This table collects volume per atom, elastic constant C33 and elastic constant C11 for 6 crystals of space group P4/mmm that contain oxygen, each calculated with WC in SIESTA 5.4.2.

| crystal | volume per atom (Å³) | C33 (GPa) | C11 (GPa) |
|---|---|---|---|
| CaCuO2 | 11.63 | 193 | 331.0 |
| CaFeO2 | 11.46 | 172 | 296.0 |
| Sr2NbPbO6 | 14.86 | 243 | 282.1 |
| CaCdO2 | 14.33 | 160 | 267.8 |
| Ba2ZrPbO6 | 15.33 | 278 | 243.1 |
| Sr2ZrPbO6 | 14.77 | 287 | 241.8 |

At the top of the range in volume per atom stands Ba2ZrPbO6 with 15.33 Å³. At the bottom stands CaFeO2 with 11.46 Å³. Crystals with a larger volume per atom mostly have a lower elastic constant C11. Compare CaCuO2 with CaFeO2. CaCuO2 has the larger volume per atom, 11.63 Å³ against 11.46 Å³, and still its elastic constant C11 of 331.0 GPa is higher than the 296.0 GPa of CaFeO2. The mean volume per atom is 14.99 Å³ among the 3 crystals that contain lead and 12.47 Å³ among the others.